The table lists the maximum atomic spin moment and gap between filled and empty levels of 8 point defects in crystals that contain gallium, which we calculate with PBE in GPAW. Before these calculations, PBEsol relaxes all crystal structures.

| crystal | crystal structure | defect | max. spin moment of an atom (μB) | gap between filled and empty levels (eV) |
|---|---|---|---|---|
| AlGa2InO6 | Cm | Ga vacancy (site 1 of 2), cell of 29 atoms | 0.3 | 0.098 |
| Li3Al2GaO6 | C2/m | Li-on-Al antisite, cell of 36 atoms | 0.2 | 0.000 |
| Al3GaO6 | R3 | Zn-doped, cell of 40 atoms | 0.1 | 0.000 |
| AlGa2N3 | Cm | Ga vacancy (site 1 of 4), cell of 23 atoms | 0.3 | 0.000 |
| GaAlN2 | Cm | Ga vacancy (site 2 of 3), cell of 23 atoms | 0.3 | 0.049 |
| Al2GaN3 | Cm | Al vacancy (site 4 of 4), cell of 35 atoms | 0.2 | 0.289 |
| Ga2In2GeO8 | Cm | Hg-doped, cell of 26 atoms | 0.2 | 0.355 |
| GaN | wurtzite | Mn-doped, cell of 36 atoms | 3.4 | 0.000 |

No clear tendency connects maximum atomic spin moment and gap between filled and empty levels in the table.